## Computed density, c-axis product of resistivity and mean free path and electron–phonon coupling constant for crystals that contain ruthenium

The table lists the calculated density, c-axis product of resistivity and mean free path and electron–phonon coupling constant of 11 crystals that contain ruthenium. All values were obtained with r2SCAN in the unnamed code.

```
crystal    structure  density (g/cm³)  c-axis product of resistivity and mean free path (×10⁻¹⁶ Ω m²)  electron–phonon coupling λ
PtRu2      CdI2 type            15.54                                                             8.3                        0.56
RhRu         WC type            12.45                                                             5.2                        0.52
PtRu5          P-6m2            14.03                                                             8.1                        0.49
NiRu5          P-6m2            11.92                                                             7.0                        0.47
HfRu2Si2      I4/mmm             9.46                                                            10.1                        0.44
NbPtRu2       P4/mmm            13.78                                                             9.7                        0.41
Al3NiCuRu       P4mm             6.63                                                            14.0                        0.33
BaRu2As2      I4/mmm             7.56                                                            38.1                        0.23
Al2CoRu       P4/mmm             7.19                                                            13.7                        0.20
Al3NiIrRu       P4mm             9.34                                                            27.0                        0.16
Al2PtRu       P4/mmm            10.68                                                            18.0                        0.08
```

The electron–phonon coupling constant is largest for PtRu2 (0.56) and smallest for Al2PtRu (0.08). Where the electron–phonon coupling constant is larger, the c-axis product of resistivity and mean free path is mostly smaller.

Counter to this tendency, the c-axis product of resistivity and mean free path of PtRu2 (8.3 ×10⁻¹⁶ Ω m²) is larger than that of NiRu5 (7.0 ×10⁻¹⁶ Ω m²), even though the electron–phonon coupling constant of PtRu2 is larger (0.56 vs 0.47). The mean electron–phonon coupling constant amounts to 0.19 for the 4 crystals that contain aluminium and to 0.45 for all other crystals in the table.